**Tabulated maximum gap near the Fermi level, distance to the site's neighbours and change in volume per atom for point defects in crystals that contain vanadium**

The table below lists the maximum gap near the Fermi level, distance to the site's neighbours and change in volume per atom of 11 point defects in crystals that contain vanadium. All values were calculated with PBEsol using GPAW.

```
crystal,crystal structure,defect,max. gap near the Fermi level (eV),mean distance to neighbours (Å),change in volume (%)
VCu3Se4,P-43m,"Pb-doped, cell of 32 atoms",0.59,2.799,7.659
Li7VAs4,C2/c,"Te-doped, cell of 24 atoms",0.69,2.741,3.202
VTl3Se4,I-43m,25% As,0.20,2.427,-6.408
VAlSe4,I-4,"Ti-doped, cell of 30 atoms",0.35,2.385,-0.141
VCoNiSi3,R3m,"Ta-doped, cell of 24 atoms",0.37,2.380,1.741
RbVF3,cubic perovskite,"Sn-doped, cell of 40 atoms",1.05,2.241,5.258
VAlC2,R3m,"Pb-doped, cell of 28 atoms",0.81,2.221,2.925
VInC2,Cm,"11.1% Hf, +1.5% biaxial strain in the (11-20) plane",0.66,2.155,-0.403
VGaC2,R3m,"Nb-doped, cell of 28 atoms",0.56,2.046,1.473
Ta3VO10,Pm,10% F,1.28,1.992,1.984
VF2,P4_2/mnm,"C-doped, +0.5% biaxial strain in the (001) plane, cell of 24 atoms",0.41,1.880,-2.212
```

At one end of the range lies Pb-doped VCu3Se4, with a change in volume per atom of 7.659 %, and at the other end lies VTl3Se4 with 25% As, with a change in volume per atom of −6.408 %. Crystals with a larger maximum gap near the Fermi level tend to have a larger change in volume per atom as well. An exception is provided by Ta3VO10 with 10% F and Pb-doped VCu3Se4. The maximum gap near the Fermi level is larger for Ta3VO10 with 10% F, at 1.28 eV compared with 0.59 eV, yet the change in volume per atom of Ta3VO10 with 10% F is smaller, at 1.984 % compared with 7.659 %.